### Table of bulk modulus and lattice parameter a for crystals of space group I4/mmm

For 6 crystals of space group I4/mmm, the table gives the bulk modulus and lattice parameter a as calculated with r2SCAN in the unnamed code.

\begin{tabular}{lrr}
\hline
crystal & bulk modulus (GPa) & a (Å) \\
\hline
Ca2ZnN2 & 87 & 3.57 \\
TiAl3 & 116 & 3.82 \\
MoGe2 & 176 & 3.32 \\
PbF4 & 26 & 4.29 \\
ZrAu2 & 157 & 3.58 \\
Al3V & 132 & 3.74 \\
\hline
\end{tabular}

In most cases, where the lattice parameter a is larger, the bulk modulus is lower. Al3V and Ca2ZnN2 depart from this pattern. The lattice parameter a is larger for Al3V (3.74 Å) than for Ca2ZnN2 (3.57 Å), yet the bulk modulus of Al3V, at 132 GPa, is higher than the 87 GPa found for Ca2ZnN2.